### Table of density of states near the Fermi level and change in volume per atom: point defects in crystals that contain bismuth

Here we compare 18 point defects in crystals that contain bismuth by their density of states near the Fermi level and change in volume per atom. The values are not measured but calculated, with r2SCAN in VASP 6.6.1.

| crystal | crystal structure | defect | DOS within 0.4 eV of the Fermi level (states/eV per atom) | change in volume (%) |
|---|---|---|---|---|
| Ba10Al10InBi | Pmm2 | 10% Y | 0.470 | −1.829 |
| PdBi | NiAs type | 25% Sb | 0.454 | −2.217 |
| Ba2Bi | I4/mmm | 10% Sn | 0.449 | 0.302 |
| In2Pd2Bi | P3m1 | 25% Pb | 0.423 | 2.698 |
| Ni3Sn3Bi | Cm | 16.7% Cu | 0.408 | 1.567 |
| PtBi2 | P31m | In-doped, cell of 27 atoms | 0.396 | −0.908 |
| LiBi | P4/mmm | Sb-doped, cell of 32 atoms | 0.331 | −0.412 |
| Bi | R-3m | 12.5% Sn | 0.326 | −2.362 |
| Ba2Pd4BiAs3 | I4mm | 25% Cu | 0.303 | −1.386 |
| AgBiTe2 | R-3m | Sb-doped, cell of 28 atoms | 0.281 | −0.621 |
| Au2Bi | cubic Laves | 6.25% Cd | 0.259 | 0.804 |
| La2BiO2 | I4/mmm | S-doped, cell of 25 atoms | 0.175 | 3.805 |
| TaBiSN2 | P-6m2 | 16.7% Pb | 0.168 | 0.326 |
| CuBiTeO | P4/nmm | 12.5% N | 0.151 | 1.490 |
| BaBiO3 | C2/m | 8.33% C | 0.151 | −0.083 |
| InBi | zinc blende | Pb-doped, cell of 32 atoms | 0.149 | 1.211 |
| Ga4BiAs3 | Pmm2 | 16.7% Si | 0.141 | −1.003 |
| In5Bi2P3 | I-4m2 | 20% Si | 0.106 | −4.906 |

Of all the crystals listed, S-doped La2BiO2 has the largest change in volume per atom (3.805 %) and In5Bi2P3 with 20% Si the smallest (−4.906 %). Ordering the crystals by change in volume per atom does not bring any evident order to their density of states near the Fermi level.